A data brief on crystals that contain phosphorus: Fermi velocities

We calculated the Fermi velocities of 6 crystals that contain phosphorus with LDA, using VASP. The results are summarized in the table. These calculations start from structures that had already been relaxed with PBE+D3(BJ). The mean atomic mass comes from the formula of each crystal rather than from the calculations.

| crystal | structure | mean Fermi velocity (×10⁵ m/s) | mean atomic mass (u) |
|---|---|---|---|
| MgCuPCl | R3m | 6.17 | 38.6 |
| MgCuPBr | R3m | 5.57 | 49.7 |
| InPN2 | P3m1 | 4.76 | 43.5 |
| ZrMoPI | Pmm2 | 2.99 | 86.3 |
| MgCuPI | R3m | 2.99 | 61.4 |
| VPBr | P3m1 | 1.61 | 53.9 |

- Of all entries, VPBr shows the lowest Fermi velocity, 1.61 ×10⁵ m/s, while MgCuPCl shows the highest, 6.17 ×10⁵ m/s.
- As a rule, the mean atomic mass is lower where the Fermi velocity is higher, though the trend is not strict.
- The trend does not hold for ZrMoPI and VPBr. Although ZrMoPI has a higher Fermi velocity (2.99 ×10⁵ m/s versus 1.61 ×10⁵ m/s), its mean atomic mass is higher, at 86.3 u compared with 53.9 u.
- The mean Fermi velocity is 4.91 ×10⁵ m/s among the 3 crystals that contain magnesium and 3.12 ×10⁵ m/s among those that do not.